**Values of effective hole mass and effective electron mass for crystals that contain oxygen**

The effective hole mass and effective electron mass shown here for 10 crystals that contain oxygen come from WC calculations run in FLEUR MaX-R8.1. All geometries were relaxed with PBEsol first, and the values here were calculated on those. The mean atomic mass isn't a calculated result. It follows directly from the formula.

| crystal | structure | hole mass (mₑ) | electron mass (mₑ) | mean atomic mass (u) |
|---|---|---|---|---|
| KNbO2 | P6_3/mmc | 0.53 | 0.67 | 41.00 |
| CsInO2 | P6_3/mmc | 0.84 | 0.28 | 69.93 |
| BaO | rock salt | 1.00 | 0.49 | 76.66 |
| Sr2HfPbO6 | Fm-3m | 1.24 | 0.31 | 65.69 |
| SnO2 | rutile | 1.39 | 0.18 | 50.24 |
| Si2GeSnO8 | Pm | 1.41 | 0.33 | 31.29 |
| AlInO3 | Imma | 1.67 | 0.28 | 37.96 |
| GaInO3 | R-3 | 1.73 | 0.18 | 46.51 |
| MgCdGeSnO6 | R3 | 1.88 | 0.23 | 42.40 |
| MgCdSn2O6 | R3 | 2.21 | 0.23 | 47.01 |

Crystals with a larger effective electron mass tend to have a smaller effective hole mass. Si2GeSnO8 doesn't follow this tendency: its effective electron mass is larger than that of CsInO2 (0.33 mₑ against 0.28 mₑ), yet its effective hole mass is larger (1.41 mₑ against 0.84 mₑ).